Density and volume per atom, crystals of two elements

The table lists density and volume per atom for 14 crystals of two elements, calculated with PBE in the unnamed code. Mean atomic mass is not a calculated result. It follows from the formula.

```
crystal,density (g/cm³),mean atomic mass (u),volume per atom (Å³)
Si2S (I4/mmm),3.2,29.41,15.37
Ca2O (P-4m2),1.9,32.05,27.46
Cd2C (P6/mmm),6.9,78.94,18.94
Li2W (P4/nmm),6.9,65.91,15.91
Zr3Si (Cu3Au type),6.3,75.44,19.99
Mg2Be (rutile),1.5,19.21,20.76
CsGa2 (cubic Laves),5.1,90.79,29.83
Cd2Sn (R-3m),7.6,114.51,25.15
KBr (CsCl type),3.0,59.50,33.06
B6As (P6/mmm),2.4,19.97,13.70
Cd7S (I-43m),7.2,102.37,23.64
W3N2 (P-3m1),12.1,115.91,15.88
Si3O8 (P4/mbm),2.7,19.30,11.98
BP (R-3m),2.7,20.89,12.74
```

W3N2 has the highest density at 12.1 g/cm³. Mg2Be has the lowest density at 1.5 g/cm³. On the whole, mean atomic mass follows density: the higher the density, the higher the mean atomic mass, with exceptions.

One exception: the density of Li2W is higher than that of CsGa2, 6.9 g/cm³ against 5.1 g/cm³, yet its mean atomic mass, 65.91 u, is lower than 90.79 u. Although its atoms are heavier, CsGa2 is less dense than Li2W. The reason is its larger volume per atom, 29.83 Å³ against 15.91 Å³. The same holds for Si3O8 and Ca2O, with 2.7 g/cm³ and 1.9 g/cm³ for density, and 19.30 u and 32.05 u for mean atomic mass. So Si3O8 combines the higher density with the lower mean atomic mass. The volume per atom is 27.46 Å³ for Ca2O and 11.98 Å³ for Si3O8. This outweighs the heavier atoms of Ca2O, so Ca2O is the less dense of the two. Density averages 7.2 g/cm³ over the 3 crystals that contain cadmium and 4.3 g/cm³ over the remaining ones.

Densities from PBE are usually slightly too low, because its volumes are slightly larger than measured.